Below are 12 point defects in crystals that contain oxygen with their outward shift of the neighbours, maximum gap near the Fermi level and defect formation energy. All values were calculated in VASP at the PBEsol level.

<table>
<tr><th>crystal</th><th>crystal structure</th><th>defect</th><th>mean outward shift of neighbours (Å)</th><th>max. gap near the Fermi level (eV)</th><th>defect formation energy (eV)</th></tr>
<tr><td>LiSiBO4</td><td>I-4</td><td>Si vacancy, cell of 34 atoms</td><td>0.241</td><td>5.198</td><td>15.03</td></tr>
<tr><td>Zr3HfO8</td><td>Pmm2</td><td>Zr vacancy (site 1 of 2), cell of 23 atoms</td><td>0.212</td><td>3.776</td><td>16.90</td></tr>
<tr><td>HfTiO4</td><td>P-42_1m</td><td>Hf vacancy, cell of 23 atoms</td><td>0.182</td><td>2.235</td><td>16.52</td></tr>
<tr><td>LuScTa2O8</td><td>P2</td><td>Lu-on-Ta antisite (site 1 of 2), cell of 24 atoms</td><td>0.154</td><td>4.130</td><td>3.88</td></tr>
<tr><td>ZnSnO3</td><td>R32</td><td>Zn vacancy, cell of 39 atoms</td><td>0.127</td><td>1.172</td><td>5.82</td></tr>
<tr><td>MgCdSn2O6</td><td>R3</td><td>Mg vacancy, cell of 39 atoms</td><td>0.121</td><td>1.761</td><td>9.31</td></tr>
<tr><td>LiAlSn2O6</td><td>R3</td><td>Li-on-Sn antisite (site 1 of 2), cell of 40 atoms</td><td>0.069</td><td>2.652</td><td>5.78</td></tr>
<tr><td>Mg2ZnO3</td><td>C2/m</td><td>Zn-on-Mg antisite, −1% biaxial strain in the (11-20) plane, cell of 24 atoms</td><td>0.025</td><td>2.677</td><td>2.88</td></tr>
<tr><td>ZrHf2GeO8</td><td>P2/m</td><td>Zr-on-Hf antisite, cell of 24 atoms</td><td>0.017</td><td>2.523</td><td>0.46</td></tr>
<tr><td>BeO</td><td>wurtzite</td><td>O vacancy, cell of 35 atoms</td><td>-0.047</td><td>4.643</td><td>1.85</td></tr>
<tr><td>Li3AlGa2O6</td><td>C2/m</td><td>Al-on-Ga antisite, cell of 36 atoms</td><td>-0.059</td><td>4.561</td><td>-2.98</td></tr>
<tr><td>Ba2TiSnO6</td><td>Amm2</td><td>O vacancy (next to 2 Sn), cell of 29 atoms</td><td>-0.094</td><td>0.660</td><td>4.12</td></tr>
</table>

On the whole, crystals with a larger outward shift of the neighbours also have a higher defect formation energy, though not without exception. Against the trend, the Zr-on-Hf antisite in ZrHf2GeO8 has a defect formation energy of 0.46 eV, lower than the 4.12 eV of the O vacancy in Ba2TiSnO6, even though its outward shift of the neighbours of 0.017 Å is larger than the -0.094 Å of the O vacancy in Ba2TiSnO6. Mean defect formation energy: 11.29 eV for the 3 crystals that contain hafnium, 5.08 eV for the rest. Defects are neutral. Energies refer to atoms exchanged with the pure elements.